**Computed values of minimum optical phonon frequency, mean nearest-neighbour distance and Poisson's ratio across crystals that contain iridium**

The following table contains 14 crystals that contain iridium. For each, the minimum optical phonon frequency, mean nearest-neighbour distance and Poisson's ratio were computed with r2SCAN in the unnamed plane-wave code.

| crystal | structure | min. optical phonon at Γ (cm⁻¹) | mean nearest-neighbour distance (Å) | Poisson's ratio |
|---|---|---|---|---|
| AgIrW2 | Pmm2 | 82 | 2.758 | 0.312 |
| TiAgIr2 | P4/mmm | 91 | 2.736 | 0.300 |
| TiIr2W | P4/mmm | 89 | 2.736 | 0.316 |
| PtIrWMo | Pmm2 | 106 | 2.733 | 0.262 |
| Ag2RhIr | P3m1 | 53 | 2.696 | 0.334 |
| CuIrWMo | Pmm2 | 98 | 2.688 | 0.330 |
| Nb3Ir | Pm-3n | 113 | 2.651 | 0.296 |
| TaAlIr2 | P4/mmm | 104 | 2.640 | 0.275 |
| CuPtIrRu | P3m1 | 56 | 2.628 | 0.330 |
| AlIr2W | P4/mmm | 114 | 2.627 | 0.250 |
| TiAlIr | I4mm | 182 | 2.621 | 0.295 |
| CuIr | Pmmn | 96 | 2.583 | 0.329 |
| ZrIrP2 | P4/nmm | 63 | 2.556 | 0.326 |
| Ir4SiGe3 | R3 | 89 | 2.521 | 0.370 |

The highest Poisson's ratio in the table belongs to Ir4SiGe3 (0.370), the lowest to AlIr2W (0.250). Across the table, the minimum optical phonon frequency tends to decrease as the Poisson's ratio increases, though not in every case. The tendency does not hold for CuIrWMo and AgIrW2: with 0.330 the Poisson's ratio of CuIrWMo is higher than the 0.312 of AgIrW2, while the minimum optical phonon frequency of CuIrWMo, 98 cm⁻¹, is higher than that of AgIrW2, 82 cm⁻¹. Although the Poisson's ratio is almost identical for Nb3Ir (0.296) and TiAlIr (0.295), the minimum optical phonon frequency is 113 cm⁻¹ for the former and 182 cm⁻¹ for the latter.